For 13 crystals of space group Cmce, we calculated the mean nearest-neighbour distances with PBEsol, using GPAW. The results are collected in the table. The mean atomic mass in the table is not a result of the calculations. It follows directly from the chemical formula.

| crystal | mean atomic mass (u) | mean nearest-neighbour distance (Å) |
|---|---|---|
| CoSi2 | 38 | 2.33 |
| Y2WO6 | 51 | 2.02 |
| LaSO | 62 | 2.28 |
| Rb2CuBr2Cl2 | 66 | 2.64 |
| NiGe2 | 68 | 2.49 |
| CoGe2 | 68 | 2.44 |
| Ga | 70 | 2.50 |
| WBi2O6 | 78 | 2.05 |
| Na2Te3 | 86 | 3.08 |
| Ag2Se | 98 | 2.67 |
| In | 115 | 2.82 |
| Ag2AuBi2 | 166 | 2.88 |
| Bi | 209 | 3.31 |

As a tendency, a crystal with a larger mean nearest-neighbour distance also has a higher mean atomic mass. Not every pair fits. Take Rb2CuBr2Cl2 (mean nearest-neighbour distance 2.64 Å, mean atomic mass 66 u) and WBi2O6 (mean nearest-neighbour distance 2.05 Å, mean atomic mass 78 u): Rb2CuBr2Cl2 has the larger mean nearest-neighbour distance, yet its mean atomic mass is lower. Likewise, Na2Te3 has a larger mean nearest-neighbour distance than In (3.08 Å and 2.82 Å), although the mean atomic mass of Na2Te3, 86 u, is lower than the 115 u found for In. The mean nearest-neighbour distance ranges from 2.02 Å for Y2WO6 to 3.31 Å for Bi.